## Lead-doped crystals, calculated distance to the site's neighbours and change in volume per atom

Calculated values (LDA, CP2K) of the distance to the site's neighbours and change in volume per atom are listed for 17 lead-doped crystals.

```json
[
  {"crystal": "CaF2", "crystal structure": "fluorite", "defect": "Pb-doped, cell of 48 atoms", "mean distance to neighbours (Å)": 2.449, "change in volume (%)": 1.6},
  {"crystal": "AlGa2As2N", "crystal structure": "I-4m2", "defect": "Pb-doped, cell of 30 atoms", "mean distance to neighbours (Å)": 2.463, "change in volume (%)": 2.6},
  {"crystal": "InAs", "crystal structure": "zinc blende", "defect": "Pb-doped, cell of 32 atoms", "mean distance to neighbours (Å)": 2.720, "change in volume (%)": 1.2},
  {"crystal": "Bi3Te2S", "crystal structure": "P-3m1", "defect": "Pb-doped, cell of 36 atoms", "mean distance to neighbours (Å)": 3.141, "change in volume (%)": -0.1},
  {"crystal": "Ge2BiSb3Te8", "crystal structure": "P1", "defect": "Pb-doped, cell of 28 atoms", "mean distance to neighbours (Å)": 3.136, "change in volume (%)": 0.9},
  {"crystal": "CaAl2", "crystal structure": "cubic Laves", "defect": "Pb-doped, cell of 48 atoms", "mean distance to neighbours (Å)": 2.901, "change in volume (%)": 1.1},
  {"crystal": "Si2GeSn", "crystal structure": "Pm", "defect": "Pb-doped, +1.5% biaxial strain in the (010) plane, cell of 32 atoms", "mean distance to neighbours (Å)": 2.630, "change in volume (%)": 0.0},
  {"crystal": "Al4C3", "crystal structure": "R-3m", "defect": "Pb-doped, cell of 28 atoms", "mean distance to neighbours (Å)": 2.119, "change in volume (%)": 4.6},
  {"crystal": "GaB4P2N3", "crystal structure": "R3m", "defect": "Pb-doped, cell of 40 atoms", "mean distance to neighbours (Å)": 2.085, "change in volume (%)": 2.7},
  {"crystal": "In5AgSe8", "crystal structure": "P-42m", "defect": "Pb-doped, cell of 28 atoms", "mean distance to neighbours (Å)": 2.803, "change in volume (%)": 0.3},
  {"crystal": "GeSb2Te2S2", "crystal structure": "R3m", "defect": "Pb-doped, cell of 28 atoms", "mean distance to neighbours (Å)": 2.975, "change in volume (%)": 0.0},
  {"crystal": "AlGa2InAs4", "crystal structure": "Pm", "defect": "Pb-doped, cell of 32 atoms", "mean distance to neighbours (Å)": 2.692, "change in volume (%)": 2.7},
  {"crystal": "Ge2BiSbTe5", "crystal structure": "Cm", "defect": "Pb-doped, cell of 36 atoms", "mean distance to neighbours (Å)": 3.118, "change in volume (%)": 0.1},
  {"crystal": "As2Te3", "crystal structure": "R-3m", "defect": "Pb-doped, cell of 35 atoms", "mean distance to neighbours (Å)": 2.839, "change in volume (%)": -0.5},
  {"crystal": "Al2GaInP4", "crystal structure": "P-42m", "defect": "Pb-doped, cell of 32 atoms", "mean distance to neighbours (Å)": 2.608, "change in volume (%)": 0.9},
  {"crystal": "Ge2Sb2Te5", "crystal structure": "P-3m1", "defect": "Pb-doped, cell of 36 atoms", "mean distance to neighbours (Å)": 3.119, "change in volume (%)": -0.3},
  {"crystal": "GaIn3Te2Se2", "crystal structure": "P3m1", "defect": "Pb-doped, cell of 32 atoms", "mean distance to neighbours (Å)": 2.810, "change in volume (%)": 0.7}
]
```

Distance to the site's neighbours and change in volume per atom mostly run opposite: a larger distance to the site's neighbours usually means a smaller change in volume per atom. Pb-doped CaAl2 and Pb-doped Si2GeSn go against this. Pb-doped CaAl2 has the larger distance to the site's neighbours (2.901 Å against 2.630 Å), yet its change in volume per atom is larger: 1.1 % against 0.0 %. Pb-doped Ge2BiSb3Te8 and Pb-doped As2Te3 also depart from the tendency: the distance to the site's neighbours of Pb-doped Ge2BiSb3Te8, 3.136 Å, is larger than that of Pb-doped As2Te3, 2.839 Å, but the change in volume per atom of Pb-doped Ge2BiSb3Te8, 0.9 %, is larger than that of Pb-doped As2Te3, -0.5 %. Of all entries, Pb-doped Al4C3 has the largest change in volume per atom and Pb-doped As2Te3 the smallest: 4.6 % and -0.5 %.